Density, Debye temperature and Young's modulus of crystals that contain germanium

This brief collects calculated values of density, Debye temperature and Young's modulus for 8 crystals that contain germanium. All calculations were done with PBEsol in VASP 6.6.1.

| crystal | structure | density (g/cm³) | elastic Debye temperature (K) | Young's modulus (GPa) |
|---|---|---|---|---|
| Ba3Al3Si2GeH3 | R3 | 4.235 | 374 | 98 |
| SrMg2InGe | I4mm | 4.300 | 305 | 77 |
| GeS | R3m | 4.497 | 359 | 93 |
| ScInSiGeO7 | P1 | 4.593 | 502 | 147 |
| MgIn2GeN4 | I-4 | 5.885 | 476 | 178 |
| Ge3PbSe4 | Pm-3m | 6.574 | 289 | 102 |
| Ge3PbO8 | Immm | 7.233 | 510 | 215 |
| Ti4NiPt3Ge4 | P-43m | 9.372 | 357 | 184 |

As a rule, the density is higher where the Young's modulus is higher, though the trend is not strict. For Ba3Al3Si2GeH3 and SrMg2InGe, the relation is reversed. The Young's modulus of Ba3Al3Si2GeH3 is higher (98 GPa against 77 GPa), but its density is lower (4.235 g/cm³ against 4.300 g/cm³). The density ranges from 4.235 g/cm³ for Ba3Al3Si2GeH3 to 9.372 g/cm³ for Ti4NiPt3Ge4.